Films that contain cadmium: ionisation energy, minimum direct gap and electron affinity

Using Quantum ESPRESSO with PBEsol, we computed the ionisation energy, minimum direct gap and electron affinity of 6 films that contain cadmium. The table gives the values.

| crystal | crystal structure | film | ionisation energy (eV) | minimum direct gap (eV) | electron affinity (eV) |
|---|---|---|---|---|---|
| CdS(11-20) | – | 8 Å, S at the surface | 6.112 | 1.85 | 4.266 |
| ZnCdSeS(11-20) | P3m1 | 4.0 Å | 6.098 | 2.55 | 3.552 |
| MgZn2CdS4(11-20) | R3m | 9.8 Å | 6.030 | 2.25 | 3.783 |
| ZnCd3Se2S2(11-20) | R3m | 8.2 Å | 5.868 | 1.61 | 4.262 |
| Cd5Se2S3(100) | I-4m2 | 6.3 Å | 5.667 | 1.51 | 4.162 |
| CdPbS2(10-10) | R-3m | 4.6 Å | 5.220 | 1.67 | 3.849 |

As a tendency, a higher ionisation energy went with a larger minimum direct gap in this table. An exception to this was found in CdS(11-20) compared with ZnCdSeS(11-20): 6.112 eV against 6.098 eV for the ionisation energy, which is higher for CdS(11-20), but 1.85 eV against 2.55 eV for the minimum direct gap, which is smaller for CdS(11-20). A similar ionisation energy did not mean a similar minimum direct gap: CdS(11-20) had 6.112 eV and 1.85 eV, ZnCdSeS(11-20) had 6.098 eV and 2.55 eV. Taking only the 3 crystals that contain zinc gave a mean minimum direct gap of 2.14 eV. The other crystals averaged 1.68 eV.